# Density and lattice parameter a for a set of crystals of the Cu3Au type that contain cobalt

For 12 crystals of the Cu3Au type that contain cobalt, we calculated the density and lattice parameter a using EAM as implemented in LAMMPS 22 Jul 2025, and the results are collected here.

| crystal | density (g/cm³) | a (Å) |
|---|---|---|
| AlCo3 | 8.636 | 3.397 |
| CoNi3 | 8.901 | 3.526 |
| FeCo3 | 8.575 | 3.558 |
| Co3Cu | 8.836 | 3.561 |
| Fe3Co | 8.098 | 3.594 |
| CoCu3 | 8.902 | 3.597 |
| Co3Pt | 13.016 | 3.620 |
| Co3W | 12.219 | 3.660 |
| TaCo3 | 12.042 | 3.668 |
| Co3Au | 12.302 | 3.695 |
| Co3Ag | 9.168 | 3.722 |
| CoAu3 | 17.411 | 3.957 |

Among these crystals, CoAu3 has the largest lattice parameter a (3.957 Å) and AlCo3 the smallest (3.397 Å). Crystals with a higher density tend to have a larger lattice parameter a as well. For Co3Pt and Co3Ag the pattern is reversed: Co3Pt leads in density (13.016 g/cm³ against 9.168 g/cm³), yet its lattice parameter a is smaller (3.620 Å against 3.722 Å). The series Co3Cu 3.561 Å, Co3Ag 3.722 Å, Co3Au 3.695 Å gives a lattice parameter a without a consistent direction.